For this table I ran MACE with MACE-MPA-0 on 20 crystals of space group Immm and took their volume per atom and density from the output. The column with the mean atomic mass is taken from the formula, not from the calculations.

<table>
<tr><th>crystal</th><th>volume per atom (Å³)</th><th>mean atomic mass (u)</th><th>density (g/cm³)</th></tr>
<tr><td>ZrVB4</td><td>9.16</td><td>31</td><td>5.6</td></tr>
<tr><td>ZrV2N3</td><td>10.01</td><td>39</td><td>6.5</td></tr>
<tr><td>TaNb3Al4O16</td><td>10.68</td><td>34</td><td>5.3</td></tr>
<tr><td>Mg2CdO3</td><td>11.09</td><td>35</td><td>5.2</td></tr>
<tr><td>Sc3FeC4</td><td>11.10</td><td>30</td><td>4.5</td></tr>
<tr><td>Hf2NbN3</td><td>11.49</td><td>82</td><td>11.8</td></tr>
<tr><td>Fe3Ni2</td><td>11.53</td><td>57</td><td>8.2</td></tr>
<tr><td>Co2Cu3</td><td>11.55</td><td>62</td><td>8.9</td></tr>
<tr><td>La3Ti2N3O4</td><td>13.44</td><td>52</td><td>6.4</td></tr>
<tr><td>Rh2Ru</td><td>14.11</td><td>102</td><td>12.0</td></tr>
<tr><td>Nb3WSi8</td><td>14.29</td><td>57</td><td>6.7</td></tr>
<tr><td>Pt2Ir</td><td>15.12</td><td>194</td><td>21.3</td></tr>
<tr><td>Au2Pt</td><td>17.09</td><td>196</td><td>19.1</td></tr>
<tr><td>InNi2Bi</td><td>18.01</td><td>110</td><td>10.2</td></tr>
<tr><td>ZrSiGe2S8</td><td>20.69</td><td>43</td><td>3.5</td></tr>
<tr><td>Hf2SnSe6</td><td>23.96</td><td>106</td><td>7.3</td></tr>
<tr><td>KNa3Br2O</td><td>25.70</td><td>41</td><td>2.6</td></tr>
<tr><td>HgPb2Te3</td><td>33.40</td><td>166</td><td>8.3</td></tr>
<tr><td>RbLi2I3</td><td>36.81</td><td>80</td><td>3.6</td></tr>
<tr><td>Ba3SrBi2</td><td>44.21</td><td>153</td><td>5.7</td></tr>
</table>

As far as I can see, volume per atom and mean atomic mass tend to rise together here. An exception I noticed is KNa3Br2O: its volume per atom of 25.70 Å³ is above the 11.49 Å³ of Hf2NbN3, but its mean atomic mass, 41 u, is lower than the 82 u I get for Hf2NbN3.